This table holds calculated outward shift of the neighbours, maximum shift of a host atom and defect formation energy for 9 point defects in crystals that contain ruthenium. The method was PET-MAD-S 1.6, and the program UPET.

| crystal | crystal structure | defect | mean outward shift of neighbours (Å) | max. shift of a host atom (Å) | defect formation energy (eV) |
|---|---|---|---|---|---|
| AlRhRu | I4mm | Rh-on-Ru antisite, cell of 27 atoms | 0.02 | 0.1 | −0.64 |
| Al2Cu3Ru3 | R-3m | Ru-on-Cu antisite (next to 2 Cu and 6 Ru), cell of 32 atoms | 0.03 | 0.1 | 0.69 |
| Al2RhRu | Pm | Ru vacancy (site 1 of 3), cell of 23 atoms | −0.02 | 0.0 | 1.60 |
| Ru4Si3Ge | R3 | Ge-on-Ru antisite (next to 1 Ge, 6 Ru and 6 Si), cell of 32 atoms | 0.04 | 0.3 | 1.65 |
| TaRu3 | Cu3Au type | Ru vacancy, cell of 31 atoms | −0.02 | 0.0 | 1.87 |
| Ga3Ru | P4_2/mnm | Ru vacancy, cell of 31 atoms | −0.13 | 0.2 | 3.15 |
| LuRu2Si2 | I4/mmm | Lu vacancy, cell of 24 atoms | 0.00 | 0.0 | 4.63 |
| RuB2 | Pmmn | Ru vacancy, cell of 23 atoms | −0.06 | 0.1 | 4.71 |
| TiAlRu2 | Heusler | Al vacancy, cell of 31 atoms | −0.03 | 0.0 | 5.21 |

The data indicate that a lower defect formation energy is usually found alongside a larger outward shift of the neighbours. Against the tendency, the Ge-on-Ru antisite in Ru4Si3Ge shows a larger outward shift of the neighbours than the Rh-on-Ru antisite in AlRhRu (0.04 Å against 0.02 Å) together with a higher defect formation energy (1.65 eV against −0.64 eV).

A further exception concerns the Al vacancy in TiAlRu2 and the Ru vacancy in Ga3Ru. The Al vacancy in TiAlRu2 has the larger outward shift of the neighbours of the two (−0.03 Å against −0.13 Å), yet its defect formation energy is higher than that of the Ru vacancy in Ga3Ru (5.21 eV against 3.15 eV). The defect formation energy ranges from −0.64 eV for the Rh-on-Ru antisite in AlRhRu to 5.21 eV for the Al vacancy in TiAlRu2.

The defects are neutral, and their energies refer to atoms exchanged with the pure elements.